Calculations with PBE in SIESTA 5.4.2 give the work function, density of states near the Fermi level and net spin moment per atom of the 10 films with (110) faces that contain platinum shown in the table. The crystal structures were relaxed beforehand with PBEsol.

| crystal | crystal structure | film | work function (eV) | DOS within 0.2 eV of the Fermi level (states/eV per atom) | net moment per atom (μB) |
|---|---|---|---|---|---|
| Fe2NiPt(110) | Pmmm | 8.5 Å | 4.9 | 0.83 | 1.690 |
| AlCo2Pt(110) | Pmmm | 8.5 Å | 4.7 | 1.28 | 0.746 |
| Fe2CoPt(110) | Pmmm | 8.5 Å | 4.7 | 0.85 | 1.957 |
| FePt2Mo(110) | P4/mmm | 3.8 Å | 4.5 | 0.85 | 0.894 |
| CoNiPdPt(110) | P4mm | 3.8 Å | 4.8 | 1.53 | 0.899 |
| Fe2PdPt(110) | Pmmm | 6.5 Å | 4.8 | 0.81 | 1.721 |
| MnCoNiPt(110) | Pmm2 | 6.4 Å | 4.8 | 1.04 | 1.652 |
| CoPt(110) | P4/mmm | 3.8 Å | 5.0 | 1.52 | 1.243 |
| Ni6PdPt(110) | – | 8 Å, Pt at the surface | 5.2 | 1.70 | 0.618 |
| FeCo2Pt(110) | Pmmm | 4.2 Å | 4.8 | 0.98 | 1.698 |

The density of states near the Fermi level broadly runs against the net spin moment per atom: crystals whose net spin moment per atom is larger mostly have a lower density of states near the Fermi level. The tendency does not hold for MnCoNiPt(110) and FePt2Mo(110): the net spin moment per atom of MnCoNiPt(110) is larger (1.652 μB against 0.894 μB), while its density of states near the Fermi level is higher (1.04 states/eV per atom against 0.85 states/eV per atom).